### Volume per atom, band gap and Poisson's ratio of crystals that contain nitrogen

The table below lists the volume per atom, band gap and Poisson's ratio of 7 crystals that contain nitrogen, which I calculated with TPSS in VASP.

```
crystal,volume per atom (Å³),band gap (eV),Poisson's ratio
AlN (NiAs type),8.6,4.936,0.2041
AlN (zinc blende),10.6,3.294,0.2486
ZrN (rock salt),12.1,0.000,0.2504
HfN (rock salt),11.6,0.000,0.2566
V4CN3 (Pm-3m),8.8,0.000,0.2732
KYMgN2 (P-4m2),22.0,1.111,0.3088
LiRuN (P6_3mc),12.7,0.288,0.3628
```

LiRuN has the highest Poisson's ratio in the table, at 0.3628, and AlN (NiAs type) the lowest Poisson's ratio, at 0.2041. Poisson's ratio and volume per atom broadly move together. Most crystals with a higher Poisson's ratio also have a larger volume per atom. One exception is V4CN3: its Poisson's ratio is higher than that of ZrN (0.2732 against 0.2504), yet its volume per atom is smaller (8.8 Å³ against 12.1 Å³).